## Worked example: band gap and electron affinity of films that contain sulfur

The following table contains calculated values of band gap and electron affinity for 8 films that contain sulfur. The calculations were carried out in VASP with PBE.

| crystal | crystal structure | film | band gap (eV) | electron affinity (eV) |
|---|---|---|---|---|
| V4GaS8(001) | F-43m | 4.9 Å | 0.150 | 5.1 |
| Sb2Te2S(010) | C2/m | 6.2 Å | 0.271 | 4.5 |
| Nb2S5(100) | C2 | 15.6 Å | 0.706 | 5.6 |
| ScInS3(10-10) | P6_3/mmc | 3.6 Å | 0.732 | 5.5 |
| SnS(110) | rock salt | 12.2 Å | 0.817 | 3.7 |
| GeSnS2(010) | Cm | 4.0 Å | 1.280 | 3.6 |
| AgGaS2(110) | I-42d | 4.1 Å | 2.445 | 3.9 |
| Zn2SeS(11-20) | R3m | 3.9 Å | 2.617 | 3.4 |

It can be seen that electron affinity and band gap mostly run in opposite directions: the crystals with a larger electron affinity usually have a smaller band gap. Not all crystals follow the trend, as Nb2S5(100) and V4GaS8(001) show. The electron affinity is larger for Nb2S5(100) (5.6 eV versus 5.1 eV), but the band gap of Nb2S5(100), 0.706 eV, is larger than that of V4GaS8(001), 0.150 eV. The smallest electron affinity in this set, 3.4 eV, belongs to Zn2SeS(11-20), and the largest electron affinity, 5.6 eV, belongs to Nb2S5(100).